r2SCAN calculations in the unnamed code give the gap between filled and empty levels and distance to the site's neighbours of the 10 rhenium-doped crystals listed here.

| crystal | crystal structure | defect | gap between filled and empty levels (eV) | mean distance to neighbours (Å) |
|---|---|---|---|---|
| SnS2 | Fd-3m | Re-doped, cell of 24 atoms | 0.51 | 2.4289 |
| InP | wurtzite | Re-doped, cell of 36 atoms | 0.46 | 2.3136 |
| GeTe | R3m | Re-doped, cell of 54 atoms | 0.20 | 2.7817 |
| ZnTe | zinc blende | Re-doped, cell of 32 atoms | 0.00 | 2.5969 |
| Ta2O5 | Cmmm | Re-doped, cell of 28 atoms | 0.00 | 1.9496 |
| LaNbO4 | I4_1/a | Re-doped, cell of 48 atoms | 1.29 | 1.8534 |
| InGaZnO4 | R3m | Re-doped, cell of 28 atoms | 0.00 | 2.0519 |
| InAs | zinc blende | Re-doped, cell of 32 atoms | 0.00 | 2.4055 |
| InCuSe2 | I-42d | Re-doped, cell of 32 atoms | 0.00 | 2.4110 |
| SnS | Pnma | Re-doped, cell of 32 atoms | 0.21 | 2.3726 |

In this table, gap between filled and empty levels and distance to the site's neighbours show no clear relation.